Electron affinity, surface energy, mean nearest-neighbour distance and ionisation energy across a set of films with (010) faces that contain phosphorus

The table lists electron affinity, surface energy, mean nearest-neighbour distance and ionisation energy for 8 films with (010) faces that contain phosphorus, all calculated with PBEsol in VASP.

| crystal | crystal structure | film | electron affinity (eV) | surface energy (J/m²) | mean nearest-neighbour distance (Å) | ionisation energy (eV) |
|---|---|---|---|---|---|---|
| AlGa2AsP2(010) | Imm2 | 5.9 Å | 5.12 | 0.9 | 2.366 | 5.3 |
| Al2Ga2SbAsP2(010) | Cm | 6.0 Å | 5.07 | 0.8 | 2.395 | 5.2 |
| Ga4Sb2AsP(010) | Cm | 6.2 Å | 4.84 | 0.6 | 2.449 | 4.9 |
| In3SbAsP(010) | Cm | 6.5 Å | 4.57 | 0.6 | 2.606 | 4.9 |
| In3As2P(010) | Imm2 | 19.2 Å | 4.41 | 0.5 | 2.574 | 4.9 |
| In3Sb2P(010) | Imm2 | 13.4 Å | 4.24 | 0.4 | 2.642 | 4.6 |
| AlGaInP3(010) | Cm | 3.9 Å | 3.76 | 0.7 | 2.327 | 5.7 |
| GaIn3P4(010) | Cm | 4.1 Å | 3.72 | 0.5 | 2.389 | 5.7 |

Of the crystals in the table, In3Sb2P(010) has the largest mean nearest-neighbour distance, 2.642 Å, and AlGaInP3(010) the smallest mean nearest-neighbour distance, 2.327 Å. As a rule, a larger mean nearest-neighbour distance goes with a lower ionisation energy in this table. GaIn3P4(010) runs against this: its mean nearest-neighbour distance is larger than that of AlGa2AsP2(010) (2.389 Å against 2.366 Å), yet its ionisation energy, 5.7 eV, is higher than the 5.3 eV of AlGa2AsP2(010).